Calculated mean nearest-neighbour distance, band gap, formation energy and lattice parameter c for crystals of space group P3m1 that contain antimony

This page lists the mean nearest-neighbour distance, band gap, formation energy and lattice parameter c of 6 crystals of space group P3m1 that contain antimony. I calculated all values with RPBE in VASP 6.6.1.

| crystal | mean nearest-neighbour distance (Å) | band gap (eV) | formation energy (eV/atom) | c (Å) |
|---|---|---|---|---|
| MgSiSbN | 2.068 | 0.21 | -0.269 | 6.54 |
| GaInSb2 | 2.777 | 0.00 | -0.141 | 7.56 |
| GaInSbP | 2.624 | 0.00 | -0.085 | 7.24 |
| AlBSbP | 2.184 | 0.74 | -0.080 | 6.42 |
| GaBSbP | 2.181 | 0.67 | -0.016 | 6.38 |
| Ag2AuSb | 2.975 | 0.00 | 0.105 | 9.70 |

Sorting by band gap puts the crystals roughly, but not exactly, in order of falling lattice parameter c. One case against the trend: for AlBSbP the band gap is 0.74 eV and the lattice parameter c is 6.42 Å, for GaBSbP the band gap is 0.67 eV and the lattice parameter c is 6.38 Å. The larger band gap here comes with the larger lattice parameter c. The largest lattice parameter c in the table belongs to Ag2AuSb (9.70 Å), the smallest to GaBSbP (6.38 Å). Averaged over the 3 crystals that contain phosphorus, the lattice parameter c is 6.68 Å, against 7.93 Å for the rest.